Results for films with (110) faces: band gap and electron affinity

This table gives computed band gap and electron affinity for 12 films with (110) faces. The calculations used HSE06@PBE as implemented in GPAW. We used structures relaxed previously with r2SCAN.

| crystal | crystal structure | film | band gap (eV) | electron affinity (eV) |
|---|---|---|---|---|
| BAs(110) | zinc blende | 22.0 Å | 1.040 | 4.37 |
| MgPb2Te2Se(110) | I4mm | 6.3 Å | 1.109 | 3.69 |
| Pb2TeSe(110) | P4mm | 6.3 Å | 1.468 | 3.23 |
| ZnTe(110) | zinc blende | 8.7 Å | 2.619 | 3.07 |
| Ba2YNbO6(110) | Fm-3m | 9.0 Å | 3.850 | 2.66 |
| NaSbO2(110) | C2/c | 9.2 Å | 2.808 | 1.94 |
| Li2Se(110) | antifluorite | 8.5 Å | 3.983 | 1.85 |
| Li4HN(110) | I4_1/a | 3.4 Å | 2.275 | 1.34 |
| KCl(110) | rock salt | 13.3 Å | 5.637 | 1.17 |
| Rb2SiF6(110) | Fm-3m | 6.1 Å | 8.644 | 1.16 |
| LiF(110) | rock salt | 4.3 Å | 7.647 | 0.99 |
| C(110) | diamond | 3.8 Å, H-capped | 3.583 | 0.89 |

- Among these crystals, the electron affinity is largest for BAs(110) (4.37 eV). It is smallest for C(110) (0.89 eV).
- A larger electron affinity usually goes with a smaller band gap in this set.
- An exception appears for Ba2YNbO6(110) and Li4HN(110). Their electron affinities are 2.66 eV and 1.34 eV, so the electron affinity of Ba2YNbO6(110) is larger. Their band gaps are 3.850 eV and 2.275 eV, so the band gap of Ba2YNbO6(110) is larger.
- Averaged over the 3 crystals that contain tellurium, the electron affinity is 3.33 eV. The other crystals give a mean of 1.82 eV.